## Table of surface energy, minimum direct gap, electron affinity and ionisation energy for films with (001) faces

This entry covers 14 films with (001) faces. Their surface energy, minimum direct gap, electron affinity and ionisation energy were calculated with PBE, using Quantum ESPRESSO 7.5.

\begin{tabular}{lrrrrrr}
\hline
crystal & crystal structure & film & surface energy (J/m²) & minimum direct gap (eV) & electron affinity (eV) & ionisation energy (eV) \\
\hline
YSc4N5(001) & I4/m & 6.9 Å & 1.1 & 0.26 & 3.131 & 3.391 \\
BaAgO2(001) & Cmcm & 4.4 Å & 0.6 & 0.34 & 4.046 & 4.270 \\
Sc2AlN3(001) & Immm & 18.5 Å & 2.6 & 0.77 & 2.658 & 3.378 \\
Bi2Se3(001) & Pnma & 5.7 Å & 0.2 & 0.96 & 4.441 & 5.203 \\
K2SnTe3(001) & Cmce & 13.3 Å & 0.1 & 1.23 & 4.050 & 5.245 \\
CdAs(001) & Pbca & 4.1 Å & 0.3 & 1.25 & 3.518 & 4.575 \\
SrTe2(001) & Pa-3 & 15.9 Å & 0.2 & 1.53 & 3.494 & 5.009 \\
ZnSnO3(001) & C2/m & 12.0 Å & 0.6 & 1.55 & 6.155 & 7.638 \\
AlGaO3(001) & C2/m & 22.4 Å & 2.0 & 1.68 & 5.490 & 6.980 \\
Hg(001) & bcc & 5.7 Å & 0.1 & 2.06 & 3.895 & 5.482 \\
CaO(001) & rock salt & 14.5 Å & 0.7 & 2.94 & 1.139 & 4.080 \\
HfSiO4(001) & P2\_1/c & 5.0 Å & 0.9 & 3.32 & 2.760 & 6.084 \\
MgWO4(001) & P2/c & 10.0 Å & 1.0 & 3.71 & 4.127 & 7.710 \\
MgF2(001) & rutile & 10.8 Å & 0.9 & 6.01 & 1.866 & 7.877 \\
\hline
\end{tabular}

Where the minimum direct gap is larger, the ionisation energy is mostly higher too. CaO(001) and K2SnTe3(001) do not fit the tendency. The minimum direct gap is 2.94 eV for CaO(001) and 1.23 eV for K2SnTe3(001). The ionisation energy is 4.080 eV for CaO(001) and 5.245 eV for K2SnTe3(001), so the ionisation energy of CaO(001) is lower. The minimum direct gap is largest for MgF2(001), with 6.01 eV. It is smallest for YSc4N5(001), with 0.26 eV.